## Table of band gap and surface energy, films that contain thallium

For 7 films that contain thallium, the band gap and surface energy were calculated with PBE in Quantum ESPRESSO 7.5. The values are given below.

| crystal | crystal structure | film | band gap (eV) | surface energy (J/m²) |
|---|---|---|---|---|
| TlMo3Te3(0001) | P6_3/m | 4.6 Å | 0.0 | 0.75 |
| Tl2CO(11-20) | P3m1 | 5.8 Å | 0.0 | 0.63 |
| Tl2Au(101) | I4/mcm | 6.8 Å | 0.0 | 0.28 |
| K2InTl(110) | F-43m | 8.7 Å | 0.0 | 0.20 |
| TlCu2Te2(101) | I4/mmm | 7.8 Å | 0.0 | 0.17 |
| V2Tl4O7(10-10) | P-3m1 | 10.5 Å | 2.8 | 0.16 |
| TlCl(001) | rock salt | 13.1 Å | 3.0 | 0.06 |

TlMo3Te3(0001) has the highest surface energy (0.75 J/m²) and TlCl(001) the lowest surface energy (0.06 J/m²). Where the surface energy is higher, the band gap is mostly smaller.